Crystals that contain germanium: Debye temperature, density and longitudinal speed of sound

MACE calculations at the MACE-MPA-0 level were carried out for 9 crystals that contain germanium, and the resulting Debye temperature, density and longitudinal speed of sound are tabulated below.

```json
[
  {"crystal": "CoPtGe2", "structure": "Pmn2_1", "elastic Debye temperature (K)": 315, "density (g/cm³)": 11.0, "longitudinal speed of sound (km/s)": 4.52},
  {"crystal": "TaWSi2Ge2", "structure": "Cm", "elastic Debye temperature (K)": 473, "density (g/cm³)": 10.5, "longitudinal speed of sound (km/s)": 5.89},
  {"crystal": "Al2Pd9Ge", "structure": "P4/mmm", "elastic Debye temperature (K)": 323, "density (g/cm³)": 9.9, "longitudinal speed of sound (km/s)": 4.78},
  {"crystal": "Mn2CdReGe2", "structure": "Cccm", "elastic Debye temperature (K)": 321, "density (g/cm³)": 8.8, "longitudinal speed of sound (km/s)": 4.40},
  {"crystal": "NdMn6Si5Ge", "structure": "P6mm", "elastic Debye temperature (K)": 471, "density (g/cm³)": 6.3, "longitudinal speed of sound (km/s)": 5.83},
  {"crystal": "GeSn3C2", "structure": "Imm2", "elastic Debye temperature (K)": 290, "density (g/cm³)": 6.3, "longitudinal speed of sound (km/s)": 4.70},
  {"crystal": "Ba6SiGeO10", "structure": "I-42m", "elastic Debye temperature (K)": 314, "density (g/cm³)": 5.6, "longitudinal speed of sound (km/s)": 4.61},
  {"crystal": "GeSnO3", "structure": "Cm", "elastic Debye temperature (K)": 303, "density (g/cm³)": 5.4, "longitudinal speed of sound (km/s)": 3.84},
  {"crystal": "CdGeAs2", "structure": "I-42d", "elastic Debye temperature (K)": 214, "density (g/cm³)": 5.3, "longitudinal speed of sound (km/s)": 3.88}
]
```

The density ranges from 5.3 g/cm³ for CdGeAs2 to 11.0 g/cm³ for CoPtGe2. Crystals with a higher density tend to have a higher Debye temperature as well. This tendency is not followed by CoPtGe2 and NdMn6Si5Ge. Although CoPtGe2 has the higher density (11.0 g/cm³ against 6.3 g/cm³), its Debye temperature is lower (315 K against 471 K).